# Electron affinity, ionisation energy and minimum direct gap of films that contain bismuth

Listed here are 10 films that contain bismuth together with their electron affinity, ionisation energy and minimum direct gap. The values come from PBEsol calculations run in VASP 6.6.1.

```
crystal	crystal structure	film	electron affinity (eV)	ionisation energy (eV)	minimum direct gap (eV)
InBiS3(010)	P2_1/m	7.7 Å	3.89	5.66	1.90
AgBi2S3Br(010)	P2_1/m	4.0 Å	3.98	5.41	1.46
Cd2Ge2BiAs3(110)	–	8 Å, Bi at the surface	4.09	4.42	0.64
Ga2BiAs(11-20)	R3m	8.5 Å	3.91	4.42	0.61
Al4Ga2Bi3Sb3(11-20)	–	9 Å, Bi at the surface	3.88	4.33	0.96
K2BiSbTe4(010)	C2/m	6.7 Å	3.61	4.19	0.59
Rb2K3Bi5S10(11-20)	–	10 Å, Rb at the surface	2.95	4.17	1.22
Cd2BiAs(010)	–	8 Å, Bi at the surface	3.84	4.11	0.38
Na3Bi(0001)	P6_3/mmc	4.8 Å	2.60	2.78	0.18
LaBiTeO2(101)	–	8 Å, La at the surface	1.20	2.41	1.37
```

In most cases, a crystal whose ionisation energy is higher also has a larger electron affinity. For InBiS3(010) and Cd2Ge2BiAs3(110), the relation is reversed. The ionisation energy of InBiS3(010) is higher (5.66 eV against 4.42 eV), but its electron affinity is smaller (3.89 eV against 4.09 eV). Taking only the 3 crystals that contain arsenic, the electron affinity averages 3.95 eV. The remaining crystals average 3.16 eV. The electron affinity ranges from 1.20 eV for LaBiTeO2(101) to 4.09 eV for Cd2Ge2BiAs3(110).